# Sheets that contain chlorine: band gap, density of states near the Fermi level, maximum atomic spin moment and layer spacing

I calculated the band gap, density of states near the Fermi level, maximum atomic spin moment and layer spacing of 10 sheets that contain chlorine with rev-vdW-DF2, running VASP, and set out the values in the table below.

| crystal | form | band gap (eV) | DOS within 0.2 eV of the Fermi level (states/eV per atom) | max. spin moment of an atom (μB) | layer spacing (Å) |
|---|---|---|---|---|---|
| Mn2As3P2Cl3 | 2 layers | 0.0 | 0.25 | 4.0 | 5.4297 |
| CuCl2 | 5 layers | 0.0 | 0.42 | 0.5 | 5.6841 |
| Fe2AsCl | 3 layers | 0.0 | 0.51 | 2.3 | 6.0330 |
| MnInPCl | 2 layers | 0.0 | 0.60 | 2.8 | 8.5625 |
| FeCuCl4 | 2 layers | 0.0 | 0.61 | 3.7 | 5.7949 |
| CdFeCl4 | 2 layers | 0.0 | 0.65 | 3.5 | 5.8291 |
| MnFeCl4 | 2 layers | 0.0 | 0.66 | 4.4 | 5.8557 |
| Fe2PCl | 2 layers | 0.0 | 0.68 | 2.1 | 5.6829 |
| FeCl2 | turned 180°, Cl over Cl | 0.0 | 0.80 | 3.5 | 6.3705 |
| VCl3 | 2 layers | 0.0 | 0.97 | 1.8 | 5.7668 |

I have looked for a pattern linking density of states near the Fermi level and layer spacing in these data and found none that is clear.